Using the unnamed code at the r2SCAN+D3(BJ) level, I obtained the effective electron mass, Young's modulus and Poisson's ratio of 7 crystals of three elements, as listed below.

```
crystal    structure  electron mass (mₑ)  Young's modulus (GPa)  Poisson's ratio
Sc2ZnO4       spinel                0.48                 207.90            0.294
Ca6GaN5     P6_3/mcm                0.38                  94.05            0.308
Sr6GaN5     P6_3/mcm                0.33                  83.64            0.297
PtSnS4          P3m1                0.53                  66.18            0.243
Na6CdI8        Fm-3m                0.44                  24.87            0.249
Te2H16C11        P-1                2.35                  11.40            0.313
H16C11S2         P-1                2.50                  10.08            0.360
```

The Young's modulus and the effective electron mass tend to move in opposite directions: where the Young's modulus is higher, the effective electron mass is mostly smaller. I note an exception in Sc2ZnO4 and Sr6GaN5: Sc2ZnO4 has the higher Young's modulus (207.90 GPa, against 83.64 GPa for Sr6GaN5), while its effective electron mass of 0.48 mₑ is larger than the 0.33 mₑ of Sr6GaN5. The effective electron mass ranges from 0.33 mₑ for Sr6GaN5 up to 2.50 mₑ for H16C11S2.